# Computed formation energy, minimum direct gap and density for crystals that contain potassium

This table contains formation energy, minimum direct gap and density of 8 crystals that contain potassium, computed at the r2SCAN+D3(BJ) level with VASP. Values of mean atomic mass are taken from the formula and were not calculated.

| crystal | structure | formation energy (eV/atom) | minimum direct gap (eV) | density (g/cm³) | mean atomic mass (u) |
|---|---|---|---|---|---|
| K2CdI2F2 | P4/mmm | -2.13 | 3.26 | 3.81 | 68.9 |
| KSrIn3P4 | P-43m | -0.20 | 0.67 | 3.71 | 66.1 |
| K2CdBr2F2 | P4/mmm | -2.28 | 4.08 | 3.43 | 55.5 |
| KAg2PS4 | I-42m | -0.65 | 1.94 | 3.91 | 51.8 |
| K2CdH2Br2 | P4/mmm | -0.99 | 3.36 | 3.34 | 50.3 |
| K2ZnH2Br2 | P4/mmm | -0.93 | 3.26 | 3.15 | 43.6 |
| K2CdCl2F2 | P4/mmm | -2.35 | 4.79 | 2.83 | 42.8 |
| K2CaH2Br2 | P4/mmm | -1.39 | 4.03 | 2.34 | 40.0 |

Crystals with a higher density mostly have a higher mean atomic mass as well. An exception is seen for KAg2PS4 and KSrIn3P4: KAg2PS4 has the higher density of the two (3.91 g/cm³ against 3.71 g/cm³), yet its mean atomic mass is lower (51.8 u against 66.1 u). Density is mean atomic mass divided by volume per atom. For KSrIn3P4, the volume per atom is 29.63 Å³, against 21.96 Å³ for KAg2PS4, and this difference outweighs the heavier atoms of KSrIn3P4. KSrIn3P4 is therefore the less dense. The synthesis of all of these crystals is not shown to be possible by such calculations. Some exist only on paper.